The table below lists the minimum direct gap and minimum optical phonon frequency of 18 crystals of space group P-3m1, all calculated with rev-vdW-DF2 in VASP.

| crystal | minimum direct gap (eV) | min. optical phonon at Γ (cm⁻¹) |
|---|---|---|
| MgGa2H8 | 4.1 | -47.41 |
| BeSe | 4.1 | 88.49 |
| MgIn2H8 | 3.5 | -48.09 |
| BSe | 2.9 | 125.87 |
| Mg2Al2Te2S3 | 2.6 | 31.90 |
| BSbN2 | 2.2 | 10.39 |
| Mg2Ga2Te2S3 | 1.8 | 30.18 |
| Zr2HfS6 | 1.4 | 23.00 |
| Si3H | 1.4 | 75.58 |
| CdZnS2 | 1.3 | -54.13 |
| Mg2In2Te2S3 | 1.3 | 19.99 |
| Sc2Ge2O5 | 1.0 | -155.15 |
| Sc2Pb2Se5 | 1.0 | 34.22 |
| Ga2Ge2O5 | 1.0 | -157.81 |
| HfSnSe4 | 0.9 | 23.26 |
| ZnCdSe2 | 0.9 | 18.93 |
| ZnHgS2 | 0.5 | 18.59 |
| Pb2Bi2Se5 | 0.3 | 28.05 |

Sorting by minimum optical phonon frequency doesn't put the minimum direct gap values in any recognisable order for this table. The minimum optical phonon frequency drops step by step along Mg2Al2Te2S3 31.90 cm⁻¹, Mg2Ga2Te2S3 30.18 cm⁻¹, Mg2In2Te2S3 19.99 cm⁻¹, where only one element changes down a single group. The mean minimum optical phonon frequency is -58.35 cm⁻¹ for the 3 crystals that contain gallium and 16.06 cm⁻¹ for all the others. In this set, BSe has the highest minimum optical phonon frequency, 125.87 cm⁻¹, and Ga2Ge2O5 the lowest, -157.81 cm⁻¹.

A quick word on the table: negative phonon frequencies are really imaginary frequencies, written with a minus sign by convention. Any such mode means that the structure isn't stable in this form.